This entry records the degree of spin polarisation near the Fermi level, density of states near the Fermi level and maximum atomic spin moment of 10 crystals of space group I4/mmm. The values came from r2SCAN calculations run in VASP 6.6.1. Geometry: relaxed with PBEsol prior to the calculations recorded here. Mean atomic masses were taken from the formulas, not from the calculations.

```json
[
  {"crystal": "EuRh2As2", "degree of spin polarisation (%)": 22.75, "DOS within 0.2 eV of the Fermi level (states/eV per atom)": 0.7, "max. spin moment of an atom (μB)": 6.5, "mean atomic mass (u)": 101.5},
  {"crystal": "Sm2SbO2", "degree of spin polarisation (%)": 88.86, "DOS within 0.2 eV of the Fermi level (states/eV per atom)": 1.1, "max. spin moment of an atom (μB)": 5.0, "mean atomic mass (u)": 90.9},
  {"crystal": "NdPd2Si2", "degree of spin polarisation (%)": 8.33, "DOS within 0.2 eV of the Fermi level (states/eV per atom)": 0.6, "max. spin moment of an atom (μB)": 2.8, "mean atomic mass (u)": 82.7},
  {"crystal": "BaMn2As2", "degree of spin polarisation (%)": 19.62, "DOS within 0.2 eV of the Fermi level (states/eV per atom)": 0.6, "max. spin moment of an atom (μB)": 2.4, "mean atomic mass (u)": 79.4},
  {"crystal": "Sr2IrS2O2", "degree of spin polarisation (%)": 69.97, "DOS within 0.2 eV of the Fermi level (states/eV per atom)": 0.4, "max. spin moment of an atom (μB)": 0.6, "mean atomic mass (u)": 66.2},
  {"crystal": "DyMn2Si2", "degree of spin polarisation (%)": 60.28, "DOS within 0.2 eV of the Fermi level (states/eV per atom)": 0.8, "max. spin moment of an atom (μB)": 4.7, "mean atomic mass (u)": 65.7},
  {"crystal": "Ni3Cu4", "degree of spin polarisation (%)": 40.39, "DOS within 0.2 eV of the Fermi level (states/eV per atom)": 0.7, "max. spin moment of an atom (μB)": 0.6, "mean atomic mass (u)": 61.5},
  {"crystal": "Ce2CuO4", "degree of spin polarisation (%)": 86.16, "DOS within 0.2 eV of the Fermi level (states/eV per atom)": 0.5, "max. spin moment of an atom (μB)": 0.7, "mean atomic mass (u)": 58.3},
  {"crystal": "AlNi7", "degree of spin polarisation (%)": 60.41, "DOS within 0.2 eV of the Fermi level (states/eV per atom)": 1.0, "max. spin moment of an atom (μB)": 0.7, "mean atomic mass (u)": 54.7},
  {"crystal": "Zr2VN3", "degree of spin polarisation (%)": 41.47, "DOS within 0.2 eV of the Fermi level (states/eV per atom)": 0.4, "max. spin moment of an atom (μB)": 2.0, "mean atomic mass (u)": 45.9}
]
```

The table showed a tendency for the mean atomic mass to be higher in crystals whose maximum atomic spin moment was larger. Against this tendency, the mean atomic mass of Zr2VN3 (45.9 u) was lower than that of Sr2IrS2O2 (66.2 u), even though Zr2VN3 had the larger maximum atomic spin moment (2.0 μB against 0.6 μB).